Using VASP 6.6.1, the density of states near the Fermi level, formation energy, mean nearest-neighbour distance and density of 11 crystals of space group I4mm were calculated with PBE. The results are tabulated below.

<table>
<tr><th>crystal</th><th>DOS within 0.2 eV of the Fermi level (states/eV per atom)</th><th>formation energy (eV/atom)</th><th>mean nearest-neighbour distance (Å)</th><th>density (g/cm³)</th></tr>
<tr><td>PdPt3Si4</td><td>0.158</td><td>-0.5803</td><td>2.44</td><td>11.34</td></tr>
<tr><td>CoPt3Si4</td><td>0.192</td><td>-0.5520</td><td>2.41</td><td>11.25</td></tr>
<tr><td>AlCuAg</td><td>0.231</td><td>-0.1030</td><td>2.62</td><td>7.42</td></tr>
<tr><td>Pd4SiGe3</td><td>0.259</td><td>-0.4104</td><td>2.56</td><td>8.86</td></tr>
<tr><td>TaSiGe</td><td>0.284</td><td>-0.2653</td><td>2.73</td><td>9.99</td></tr>
<tr><td>HgPb2TeS2</td><td>0.325</td><td>-0.2116</td><td>2.82</td><td>7.48</td></tr>
<tr><td>Pt6SbP</td><td>0.408</td><td>-0.1124</td><td>2.64</td><td>16.56</td></tr>
<tr><td>CuPt2Mo2</td><td>0.596</td><td>-0.1711</td><td>2.72</td><td>14.50</td></tr>
<tr><td>CuAg2Mo2</td><td>0.770</td><td>0.4009</td><td>2.69</td><td>10.03</td></tr>
<tr><td>LaNi2SiSn</td><td>0.773</td><td>-0.6395</td><td>2.54</td><td>7.15</td></tr>
<tr><td>LaZnNi2Si</td><td>0.871</td><td>-0.5382</td><td>2.49</td><td>6.78</td></tr>
</table>

The mean nearest-neighbour distance is largest for HgPb2TeS2 and smallest for CoPt3Si4, with values of 2.82 Å and 2.41 Å respectively. In general, the mean nearest-neighbour distance is larger where the formation energy is higher. An exception is seen for AlCuAg and TaSiGe: AlCuAg has the higher formation energy of the two (-0.1030 eV/atom against -0.2653 eV/atom), yet its mean nearest-neighbour distance is smaller (2.62 Å against 2.73 Å). Another exception is found for CuAg2Mo2 and HgPb2TeS2. Although CuAg2Mo2 has the higher formation energy (0.4009 eV/atom against -0.2116 eV/atom), its mean nearest-neighbour distance of 2.69 Å is smaller than that of HgPb2TeS2 (2.82 Å). With PBE, volumes are usually obtained slightly too large, and densities correspondingly slightly too low. Calculations of this kind leave open whether all of these crystals can be made, and some of them exist only on paper.